The following table summarises densities of states near the Fermi level for 8 crystals that contain boron. The values were computed in CP2K at the LDA level. Structures relaxed previously with rev-vdW-DF2 were used for these calculations. The mean atomic mass is not a result of the calculations but follows from the formula.

```
crystal           mean atomic mass (u)  DOS within 0.2 eV of the Fermi level (states/eV per atom)
InB3P2N2 (P3m1)                   29.7                                                       0.22
InAgB2C2 (P-3m1)                  44.7                                                       0.18
B2AsN (P3m1)                      27.6                                                       0.17
B3SbN4 (Pmm2)                     26.3                                                       0.21
ScBN2 (Pmmn)                      20.9                                                       0.16
B3SbN4 (P-6m2)                    26.3                                                       0.27
YAl2BN4 (P3m1)                    26.2                                                       0.16
GaBSb2N4 (Pmm2)                   47.5                                                       0.37
```

On the whole, the density of states near the Fermi level is higher where the mean atomic mass is higher, although the tendency is not strict. One departure from this is found for InAgB2C2 compared with B3SbN4 (P-6m2). The mean atomic mass is higher for InAgB2C2 (44.7 u against 26.3 u), but the density of states near the Fermi level is lower (0.18 states/eV per atom against 0.27 states/eV per atom). A mean density of states near the Fermi level of 0.28 states/eV per atom is obtained for the 3 crystals that contain antimony, compared with 0.18 states/eV per atom for the rest. A similar mean atomic mass does not imply a similar density of states near the Fermi level: B3SbN4 (P-6m2) and YAl2BN4, with 26.3 u and 26.2 u, have a density of states near the Fermi level of 0.27 states/eV per atom and 0.16 states/eV per atom, respectively.